The table gives calculated values of the density of states near the Fermi level and work function for 10 films with (11-20) faces that contain silicon. The calculations were done in SIESTA 5.4.2 with PBE.

```
crystal             crystal structure                    film  DOS within 0.2 eV of the Fermi level (states/eV per atom)  work function (eV)
CaSiGe(11-20)                     R3m                   5.9 Å                                                      0.732               3.292
Ta5Nb5Si3C2(11-20)                  –   8 Å, C at the surface                                                      0.824               3.768
TaNbSi(11-20)                       –  8 Å, Si at the surface                                                      0.816               3.963
TiTaSi2(11-20)                   R-3m                   3.6 Å                                                      0.607               4.260
SiGe2C(11-20)                    P3m1                   3.6 Å                                                      0.141               4.291
CoNiSi2Ge2(11-20)                 R3m                   3.9 Å                                                      0.590               4.334
Si4Ge2SnC3(11-20)                 R3m                   7.0 Å                                                      0.206               4.441
CoNi2Si6(11-20)                 P-3m1                   3.8 Å                                                      0.432               4.446
PdRuSi4(11-20)                   R-3m                   6.1 Å                                                      0.445               4.520
SnGeSiC(11-20)                    R3m                   5.7 Å                                                      0.463               4.658
```

The work function ranges from 3.292 eV for CaSiGe(11-20) up to 4.658 eV for SnGeSiC(11-20). In most cases, a crystal with a higher density of states near the Fermi level has a smaller work function. SnGeSiC(11-20) departs from this tendency: its density of states near the Fermi level is higher than that of SiGe2C(11-20) (0.463 states/eV per atom against 0.141 states/eV per atom), yet its work function is larger (4.658 eV against 4.291 eV). PdRuSi4(11-20) and Si4Ge2SnC3(11-20) also go against the tendency. Although PdRuSi4(11-20) has a higher density of states near the Fermi level than Si4Ge2SnC3(11-20), at 0.445 states/eV per atom versus 0.206 states/eV per atom, the work function of PdRuSi4(11-20) is larger, with 4.520 eV against 4.441 eV for Si4Ge2SnC3(11-20).